Below are 11 crystals with the Heusler structure. The Fermi velocity and bulk modulus in the table come from PBEsol calculations run in Quantum ESPRESSO.

```
crystal,mean Fermi velocity (×10⁵ m/s),bulk modulus (GPa)
MgZnAg2,13.4,92.99
YAu2Sn,10.4,105.09
MgNi2Sb,6.3,126.89
ScGaPd2,6.3,147.93
Al2NiCu,10.3,153.92
TaGaCu2,3.9,180.88
VGaNi2,2.3,207.50
TaV2W,4.9,232.29
RuWSi2,4.8,255.04
MnFe2Si,1.3,262.94
V2RuW,3.1,274.28
```

The bulk modulus ranges from 92.99 GPa for MgZnAg2 up to 274.28 GPa for V2RuW. There is a tendency for the bulk modulus to be lower where the Fermi velocity is higher.

TaV2W has a higher Fermi velocity than TaGaCu2 (4.9 ×10⁵ m/s vs. 3.9 ×10⁵ m/s), yet the bulk modulus of TaV2W is higher: 232.29 GPa vs. 180.88 GPa. For the 3 crystals that contain tungsten, the mean bulk modulus comes to 253.87 GPa, compared with 159.77 GPa for all other entries.